Table of maximum zone-centre phonon frequency without LO shift, bulk modulus and elastic constant C44 for crystals of space group P-4m2

For 12 crystals of space group P-4m2, the table gives the maximum zone-centre phonon frequency without LO shift, bulk modulus and elastic constant C44 as calculated with PET-MAD-S 1.6 in UPET 0.3.1.

| crystal | max. phonon at Γ, no LO shift (cm⁻¹) | bulk modulus (GPa) | C44 (GPa) |
|---|---|---|---|
| ReW7 | 233.6 | 251.25 | 97.60 |
| TiSiC2 | 748.5 | 189.53 | 87.30 |
| HfSiC2 | 749.0 | 170.35 | 63.43 |
| ZrSiC2 | 726.1 | 170.25 | 53.78 |
| Ni2NF | 843.7 | 152.68 | 35.99 |
| HfSnC2 | 660.2 | 143.82 | 63.07 |
| Zr2CuAuSi4 | 343.1 | 122.06 | 94.78 |
| Ge3C | 564.1 | 103.28 | 78.00 |
| MgHgS2 | 348.3 | 56.57 | 25.09 |
| InAlSb2 | 307.0 | 46.31 | 29.98 |
| NaIn3Sb2Te2 | 193.4 | 31.30 | 1.68 |
| RbMgInP2 | 321.5 | 29.25 | 3.76 |

Crystals with a higher elastic constant C44 tend to have a higher bulk modulus as well, though not without exception. Zr2CuAuSi4 and HfSiC2 go against this tendency: Zr2CuAuSi4 has the higher elastic constant C44 of the two (94.78 GPa against 63.43 GPa), yet its bulk modulus, 122.06 GPa, is lower than that of HfSiC2, 170.35 GPa.